**Crystals that contain silver and their Fermi velocities**

We calculated the Fermi velocities of 13 crystals that contain silver. The method was SCAN. The calculations ran in VASP 6.6.1. The atomic positions and cells had already been relaxed with PBE. The mean atomic mass was not calculated. It is taken from the formula.

```
crystal,mean Fermi velocity (×10⁵ m/s),mean atomic mass (u)
TaCo2Ag (Heusler),3.078,102
TaAgIr2 (Heusler),4.258,168
LiAg (R-3m),10.887,57
AgW2 (Fmmm),5.353,159
AlCo2Ag (P-6m2),3.956,63
CuAg2Sn (P3m1),9.413,99
CuAgBi2 (Immm),8.540,147
AgAu (WC type),13.301,152
Zn2AgAu (Heusler),14.482,109
CoAgO2 (P4/mmm),5.022,50
AgAuBi2 (Immm),7.848,181
InAgBi2 (Immm),8.833,160
La2ZnAg (P4/mmm),3.293,113
```

For these crystals, knowing the mean atomic mass does not help to guess the Fermi velocity. 3 crystals in the table contain gold. Their mean Fermi velocity is 11.877 ×10⁵ m/s. The mean for the others is 6.263 ×10⁵ m/s. The Fermi velocity ranges from 3.078 ×10⁵ m/s for TaCo2Ag to 14.482 ×10⁵ m/s for Zn2AgAu.